The table below lists the maximum shift of a host atom and gap between filled and empty levels of 10 point defects in crystals that contain selenium, all calculated with optB88-vdW in CP2K 2026.2.

| crystal | crystal structure | defect | max. shift of a host atom (Å) | gap between filled and empty levels (eV) |
|---|---|---|---|---|
| Zn2SeS | R3m | Se vacancy (site 1 of 2), cell of 31 atoms | 0.94 | 1.390 |
| BaSe3 | P-42_1m | Se interstitial, cell of 33 atoms | 0.65 | 0.546 |
| Zn2Hg2SeS3 | P3m1 | S vacancy (next to 1 Hg and 3 Zn), cell of 31 atoms | 1.73 | 0.020 |
| Pb4TeSe3 | Cmmm | Se vacancy (site 2 of 2), cell of 31 atoms | 0.15 | 0.245 |
| PdSeS | P2_1/c | Se vacancy, cell of 23 atoms | 0.64 | 0.000 |
| Sb4Te2Se3S | Cm | Te-on-Se antisite (site 1 of 3), cell of 30 atoms | 0.08 | 0.232 |
| PtSnSe2S2 | P3m1 | Sn-on-S antisite (next to 3 Sn), cell of 24 atoms | 0.14 | 0.000 |
| Pb3Se2S | Immm | S interstitial, cell of 31 atoms | 1.01 | 0.500 |
| GeSb2Te2Se2 | R3m | Te vacancy (next to 3 Sb), cell of 27 atoms | 0.37 | 0.144 |
| GeSnSe2 | Pmc2_1 | Ge-on-Sn antisite, cell of 32 atoms | 0.12 | 0.824 |

The gap between filled and empty levels and the maximum shift of a host atom do not appear to be related in any systematic way here.